Calculated band gap, ionisation energy and electron affinity for films with (110) faces

Here are 6 films with (110) faces. For each I give the band gap, ionisation energy and electron affinity as I calculated them at the WC level with GPAW 26.7.0. I should mention that the geometries were relaxed beforehand with r2SCAN.

```
crystal       crystal structure             film  band gap (eV)  ionisation energy (eV)  electron affinity (eV)
TiRuTe(110)        half-Heusler           10.7 Å          0.257                     4.1                    3.83
Mg2Si(110)         antifluorite            9.0 Å          0.473                     3.8                    3.36
Si(110)                    Ia-3  9.3 Å, H-capped          0.568                     4.5                    3.94
AgInTe2(110)              I-42d            6.8 Å          0.993                     5.3                    4.28
TiO2(110)              I4_1/amd            6.7 Å          2.200                     6.5                    4.34
CsTlICl(110)               P4mm            3.4 Å          2.949                     4.9                    1.93
```

Where the ionisation energy is higher, the electron affinity is mostly larger as well. CsTlICl(110) and TiRuTe(110) don't fit the trend. Although CsTlICl(110) has the higher ionisation energy (4.9 eV versus 4.1 eV), its electron affinity is smaller: 1.93 eV against 3.83 eV. The electron affinity ranges from 1.93 eV for CsTlICl(110) up to 4.34 eV for TiO2(110).